VASP 6.6.1 was used with PBEsol for all entries. The table holds maximum zone-centre phonon frequency without LO shift, formation energy and density. It covers 8 crystals of space group Immm.

```
crystal    max. phonon at Γ, no LO shift (cm⁻¹)  formation energy (eV/atom)  density (g/cm³)
Pb3SeS2                                     204                     -0.5424            7.952
Mg2SnSe3                                    238                     -0.9367            4.947
Al2GaN3                                     645                     -0.9813            5.290
CaS2                                        461                     -1.3285            2.553
K2MgO2                                      499                     -1.5936            2.493
Mg3Hg2O5                                    583                     -1.7207            7.907
ScTi2N3                                     617                     -1.9925            5.140
Hf2GeSnO8                                   784                     -2.6690            8.070
```

Among these crystals, Hf2GeSnO8 has the highest maximum zone-centre phonon frequency without LO shift. Pb3SeS2 has the lowest one. The maximum zone-centre phonon frequency without LO shift and the formation energy tend to move in opposite directions. A higher maximum zone-centre phonon frequency without LO shift usually comes with a lower formation energy.

Not every pair fits. Al2GaN3 has the higher maximum zone-centre phonon frequency without LO shift, 645 cm⁻¹ compared with 499 cm⁻¹ for K2MgO2. Its formation energy, -0.9813 eV/atom, is higher than the -1.5936 eV/atom of K2MgO2. Group the crystals by whether they contain oxygen. The 3 that do average 622 cm⁻¹ in maximum zone-centre phonon frequency without LO shift. The others average 433 cm⁻¹.